For this exercise I calculated the maximum gap near the Fermi level and maximum atomic spin moment of 7 point defects in crystals that contain oxygen with PBE, running Quantum ESPRESSO, and collected the results in the table below.

```
crystal    crystal structure                                      defect  max. gap near the Fermi level (eV)  max. spin moment of an atom (μB)
Li5VP2O9              I4/mcm          Li-on-P antisite, cell of 34 atoms                                0.80                             0.680
LuVO4                 I4_1/a                 V vacancy, cell of 23 atoms                                1.13                             0.898
ZrO2                P4_2/nmc                                     12.5% N                                1.38                             0.624
HfGeO4                I4_1/a                  Nb-doped, cell of 24 atoms                                2.77                             0.526
Li8HfO6                  R-3                                     16.7% N                                3.66                             0.583
Si3Ge2O10                 C2                  In-doped, cell of 30 atoms                                3.97                             0.158
Al3GaO6                   R3  Al vacancy (site 2 of 3), cell of 39 atoms                                4.17                             0.363
```

A larger maximum gap near the Fermi level tends to come with a smaller maximum atomic spin moment here, although the pattern is not strict. Among the exceptions I count the V vacancy in LuVO4 and the Li-on-P antisite in Li5VP2O9. Here the crystal with the larger maximum gap near the Fermi level, the V vacancy in LuVO4 (1.13 eV against 0.80 eV), has the larger maximum atomic spin moment (0.898 μB against 0.680 μB).